The density of states near the Fermi level and Fermi velocity shown here for 7 crystals that contain gold were obtained by calculation, with r2SCAN as the method and GPAW as the program.

```
crystal                DOS within 0.2 eV of the Fermi level (states/eV per atom)  mean Fermi velocity (×10⁵ m/s)
AuO2 (fluorite)                                                            0.791                           3.388
InAuPdSb (F-43m)                                                           0.690                           5.603
Ni2AuSi (Heusler)                                                          0.488                           6.912
ScAlAu2 (Heusler)                                                          0.425                           7.369
AuPdSnBi (P3m1)                                                            0.397                           9.498
InCuAu (half-Heusler)                                                      0.385                          11.266
InAgAuPd (F-43m)                                                           0.311                          12.096
```

The order by Fermi velocity is the order by density of states near the Fermi level turned around, for every crystal in the table. No crystal in the table exceeds AuO2 in density of states near the Fermi level, which reaches 0.791 states/eV per atom there, and none falls below InAgAuPd, at 0.311 states/eV per atom.